This table records the ionisation energy, band gap, electron affinity and surface energy calculated for 13 films that contain hydrogen. GPAW 26.7.0 was used with PBEsol throughout.

```
crystal         crystal structure    film  ionisation energy (eV)  band gap (eV)  electron affinity (eV)  surface energy (J/m²)
Ca2OsH6(111)                Fm-3m  16.5 Å                    3.90          2.663                   1.238                   0.59
H4BrN(110)                  P-43m   5.6 Å                    5.74          3.898                   1.847                   0.19
LiH(110)                rock salt  12.6 Å                    4.19          2.693                   1.496                   0.80
SrGaSiH(11-20)               P3m1   8.3 Å                    4.06          0.508                   3.549                   0.93
CsRbH2(11-20)                R-3m   4.3 Å                    3.16          2.338                   0.823                   0.20
CsHF2(100)                 I4/mcm  12.2 Å                    7.55          6.398                   1.150                   0.16
NaHO(010)                  P2_1/m  10.1 Å                    4.08          2.660                   1.425                   0.41
K2PtH4(100)                I4/mmm  14.2 Å                    4.97          2.440                   2.534                   0.25
BaH2(001)                    Pnma   3.9 Å                    3.72          2.407                   1.309                   0.50
CaH2(010)                    Pnma   5.3 Å                    4.31          3.159                   1.153                   0.77
Ba2HF3(11-20)                 R3m   6.6 Å                    3.84          3.119                   0.725                   0.45
Li4PH(001)                 I4_1/a  15.1 Å                    3.40          1.234                   2.164                   0.73
Ca2HN(10-10)                P-3m1  12.0 Å                    2.06          0.706                   1.351                   0.87
```

The ionisation energy tended to follow the band gap. Crystals whose band gap was larger generally showed a higher ionisation energy. The tendency did not hold for Ba2HF3(11-20) and K2PtH4(100). Ba2HF3(11-20) had a band gap of 3.119 eV and an ionisation energy of 3.84 eV, while K2PtH4(100) had 2.440 eV and 4.97 eV, so the larger band gap came with the lower ionisation energy.